### Reading a table of crystals of three elements: effective hole mass and band gap

Consider the following 6 crystals of three elements. Their effective hole mass and band gap were calculated using Quantum ESPRESSO at the rVV10 level, and the results are given in the table. The mean atomic mass listed here is fixed by the formula and is not part of the computed data.

| crystal | structure | mean atomic mass (u) | hole mass (mₑ) | band gap (eV) |
|---|---|---|---|---|
| B6AsN5 | R32 | 17.48 | 0.4 | 1.5 |
| SiGeP2 | P3m1 | 40.67 | 0.4 | 0.9 |
| GeSn3O4 | P4mm | 61.59 | 1.7 | 0.7 |
| Ge2SeS | Pmn2_1 | 64.07 | 0.4 | 1.0 |
| ZrIN | Pmmn | 77.38 | 0.4 | 1.3 |
| WMo3Te8 | Pmm2 | 124.37 | 1.3 | 0.7 |

Taking the 3 crystals that contain germanium on their own, we find a mean band gap of 0.9 eV. For the remainder the mean is 1.2 eV. The band gap and the effective hole mass broadly move in opposite directions: the crystals with a larger band gap are, for the most part, those with a smaller effective hole mass.